Bulk modulus and elastic constant C44 across crystals of three elements

The table below lists the bulk modulus and elastic constant C44 of 14 crystals of three elements, calculated with PBEsol in the unnamed code.

| crystal | bulk modulus (GPa) | C44 (GPa) |
|---|---|---|
| ZrTaC2 (P-3m1) | 287 | 233.0 |
| NbCo2Ru (P4/mmm) | 272 | 184.3 |
| NbWMo2 (Heusler) | 268 | 99.5 |
| ZrCrN2 (P4/mmm) | 246 | 115.6 |
| TaNb4Mo5 (P4/mmm) | 237 | 69.6 |
| GaNi5As (P4/mmm) | 195 | 112.6 |
| SrTiO3 (cubic perovskite) | 186 | 114.3 |
| Cu2AgRh (P3m1) | 176 | 44.2 |
| TaNbSi (P3m1) | 171 | 83.0 |
| ScNiGe (P-62m) | 136 | 92.7 |
| Ga3AlAs4 (P-4m2) | 70 | 53.8 |
| ZnSnSe2 (R-3m) | 66 | 27.7 |
| ZnHgSe2 (P6_3mc) | 56 | 17.6 |
| LiInTe2 (R-3m) | 35 | 21.2 |

Looking at the elastic constant C44, ZnHgSe2 is at the low end of the table with 17.6 GPa and ZrTaC2 at the high end with 233.0 GPa. In general, where the bulk modulus is higher, the elastic constant C44 is higher too, with some exceptions. It does not hold for NbWMo2 and SrTiO3. Here the crystal with the higher bulk modulus, NbWMo2 (268 GPa against 186 GPa), is also the one whose elastic constant C44 is lower (99.5 GPa against 114.3 GPa).